## Comparing work function and density of states near the Fermi level across films that contain scandium

I calculated the work function and density of states near the Fermi level of 17 films that contain scandium with PBE. The program used was CP2K 2026.2. The results are collected in the table. The crystal structures had been relaxed with PBEsol before these calculations.

| crystal | crystal structure | film | work function (eV) | DOS within 0.2 eV of the Fermi level (states/eV per atom) |
|---|---|---|---|---|
| ScHfSi(10-10) | P6_3/mmc | 4.0 Å | 2.98 | 1.500 |
| ScZr3Hf4Si8(001) | – | 12 Å, Sc at the surface | 3.13 | 0.596 |
| ScCu(010) | Cmcm | 14.8 Å | 3.43 | 0.893 |
| LuSc2N3(10-10) | P-3m1 | 8.4 Å | 3.66 | 0.281 |
| Sc2Hf3Ni5Si5(110) | – | 10 Å, Sc at the surface | 3.69 | 0.567 |
| Sc2Pt3Si2(010) | – | 9 Å, Sc at the surface | 3.72 | 0.481 |
| Sc2Al(10-10) | – | 13 Å, Sc at the surface | 3.78 | 1.003 |
| Sc3Al(111) | – | 10 Å, Sc at the surface | 3.80 | 1.532 |
| ScCd(110) | CsCl type | 7.4 Å | 3.87 | 1.270 |
| LiSc5Al3(10-10) | – | 13 Å, Li at the surface | 3.89 | 1.121 |
| ScVSi4(110) | F222 | 8.3 Å | 3.93 | 0.640 |
| ScZrGa2(110) | Pmmm | 4.8 Å | 4.01 | 0.983 |
| ScNbSi4(110) | F222 | 6.4 Å | 4.08 | 0.668 |
| ScHfPt3Si2(010) | – | 9 Å, Hf at the surface | 4.25 | 0.377 |
| ScTaAlGa(110) | Pmm2 | 9.4 Å | 4.35 | 0.766 |
| ScPd3(111) | Cu3Au type | 9.1 Å | 4.40 | 0.690 |
| ScGa4Mo2(101) | I4/mmm | 12.3 Å | 4.67 | 0.417 |

The highest density of states near the Fermi level in the table belongs to Sc3Al(111) (1.532 states/eV per atom). The lowest density of states near the Fermi level belongs to LuSc2N3(10-10) (0.281 states/eV per atom). Knowing the work function of a crystal in this table does not help much to guess its density of states near the Fermi level. In work function, Sc2Al(10-10) and Sc3Al(111) are very close, at 3.78 eV and 3.80 eV. In density of states near the Fermi level, they are far apart, at 1.003 states/eV per atom and 1.532 states/eV per atom. The 4 crystals that contain aluminium have a mean density of states near the Fermi level of 1.105 states/eV per atom. The other crystals have a mean density of states near the Fermi level of 0.720 states/eV per atom.